Poisson's ratio, estimated Vickers hardness and longitudinal speed of sound, crystals of space group Cm

Calculated Poisson's ratio, estimated Vickers hardness and longitudinal speed of sound of 17 crystals of space group Cm. Method PBEsol, program VASP.

```
crystal,Poisson's ratio,estimated Vickers hardness (GPa),longitudinal speed of sound (km/s)
Ga3InSbAs3,0.27,5,4.4
GaIn2As2P,0.28,5,4.5
AlGaIn2As4,0.28,5,4.6
Al2GaSb2As,0.27,5,4.7
Al4Sb3As,0.27,5,4.9
Ga4InAs2P3,0.25,7,5.3
Al2InSbP2,0.28,5,5.4
Al3GaIn2As3P3,0.27,6,5.4
AlGa2SbP2,0.26,6,5.5
Al5Sb2As2P,0.27,5,5.5
Al5SbAs3P,0.27,6,5.8
Al2GaSbP2,0.27,6,5.8
Al3Ga2As3P2,0.26,7,5.9
GaInN2,0.30,11,6.2
Al2Ga3AsP4,0.26,7,6.3
GaAlN2,0.26,17,8.5
B4P3N,0.17,24,11.5
```

The highest longitudinal speed of sound belongs to B4P3N at 11.5 km/s, the lowest longitudinal speed of sound to Ga3InSbAs3 at 4.4 km/s. Longitudinal speed of sound and estimated Vickers hardness tend to rise together in this table. An exception is AlGa2SbP2: its longitudinal speed of sound is higher than that of Ga4InAs2P3 (5.5 km/s against 5.3 km/s), yet its estimated Vickers hardness is lower (6 GPa against 7 GPa). For the 3 crystals that contain nitrogen, the mean longitudinal speed of sound is 8.7 km/s, compared with 5.3 km/s for the rest.